Table of electron affinity, surface energy and band gap for films that contain aluminium

The table lists the electron affinity, surface energy and band gap of 11 films that contain aluminium. All values were calculated with r2SCAN in VASP 6.6.1.

```
crystal          crystal structure    film  electron affinity (eV)  surface energy (J/m²)  band gap (eV)
Al2GaSb3(11-20)               P3m1   6.5 Å                   4.771                  0.651           0.27
AlInBiAs(11-20)                R3m   6.7 Å                   4.434                  0.529           0.43
Al2InSbAs2(100)               Imm2  10.5 Å                   4.243                  0.627           0.88
Al2GaAs3(11-20)               P3m1  10.1 Å                   4.342                  0.820           1.12
AlInP2(100)                  P-4m2  14.0 Å                   4.251                  0.851           1.29
Al3AsPN(010)                  Imm2   3.7 Å                   3.500                  0.725           1.62
AlBN2(010)                  Pmc2_1  15.1 Å                   2.879                  3.067           2.52
AlCdAsSe(11-20)                R3m   4.1 Å                   3.402                  0.451           2.58
ScAlN2(11-20)                 P3m1  10.0 Å                   1.770                  1.509           2.59
AlN(001)                 rock salt   8.1 Å                   1.117                  1.552           3.85
Al2O3(11-20)                   R3m   9.0 Å                   2.853                  1.728           4.11
```

In this table, the band gap tends to be smaller where the electron affinity is larger. Compare Al2GaAs3(11-20) with Al2InSbAs2(100). The electron affinity of Al2GaAs3(11-20) is larger, at 4.342 eV versus 4.243 eV. Its band gap, at 1.12 eV versus 0.88 eV, is larger all the same.

AlBN2(010) and Al2O3(11-20) have nearly the same electron affinity, at 2.879 eV and 2.853 eV. Their band gap differs clearly, at 2.52 eV and 4.11 eV. Averaged over the 3 crystals that contain indium, the band gap is 0.87 eV. Averaged over all others, it is 2.33 eV. Al2O3(11-20) has the largest band gap in the table, at 4.11 eV. Al2GaSb3(11-20) has the smallest, at 0.27 eV.